Crystals of space group C2/m that contain sulfur and their shear modulus, band gap and effective hole mass

This page gathers shear modulus, band gap and effective hole mass for 7 crystals of space group C2/m that contain sulfur. None of these numbers are measured. They come from rVV10 calculations run in the unnamed plane-wave code.

```
crystal,shear modulus (GPa),band gap (eV),hole mass (mₑ)
Pt2Sn3S10,21.76,0.978,0.655
Ga2S5,14.65,1.229,0.973
InSbS,9.82,0.543,0.427
SbAsS3,10.35,0.624,1.171
PdSiS3,12.40,1.038,1.298
Ga2SeS4,14.41,1.178,0.745
Ga2Se2S3,14.36,0.916,0.337
```

On the whole, a larger band gap goes with a higher shear modulus in this table. Expect some exceptions. Not every pair follows this. For Ga2SeS4 the band gap is 1.178 eV and the shear modulus is 14.41 GPa. For Pt2Sn3S10 they are 0.978 eV and 21.76 GPa. So the larger band gap here comes with the lower shear modulus. Among these crystals, Ga2S5 has the largest band gap (1.229 eV) and InSbS the smallest (0.543 eV).